None of the values below were measured. The electron affinity, ionisation energy and minimum direct gap of these 8 films with (100) faces were calculated with RPBE in SIESTA. Structural relaxation was done beforehand, with PBEsol.

| crystal | crystal structure | film | electron affinity (eV) | ionisation energy (eV) | minimum direct gap (eV) |
|---|---|---|---|---|---|
| YSc2InN4(100) | I-4m2 | 11.6 Å | 2.221 | 3.290 | 1.07 |
| Si2Ge3Sn(100) | I-4m2 | 4.0 Å, H-capped | 2.981 | 4.560 | 1.58 |
| AlIn2Cu3O6(100) | C2/m | 10.1 Å | 4.295 | 4.678 | 0.80 |
| GaInN2(100) | Pmn2_1 | 8.4 Å | 4.175 | 5.147 | 0.97 |
| Al3As2P(100) | I-4m2 | 5.9 Å | 4.893 | 5.176 | 0.50 |
| Al2GaN3(100) | Cmc2_1 | 14.1 Å | 2.765 | 5.718 | 2.95 |
| HfSnS4(100) | P2_1 | 18.6 Å | 5.662 | 6.304 | 0.65 |
| SiO2(100) | P2_1 | 8.7 Å | 2.680 | 8.163 | 5.61 |

As a rule, the minimum direct gap falls as the electron affinity rises in this table. The tendency has exceptions, among them Al2GaN3(100) and YSc2InN4(100). Although the electron affinity of Al2GaN3(100) is larger, at 2.765 eV against 2.221 eV, its minimum direct gap is larger: 2.95 eV against 1.07 eV. SiO2(100) tops the list for minimum direct gap with 5.61 eV, while Al3As2P(100) comes last with 0.50 eV.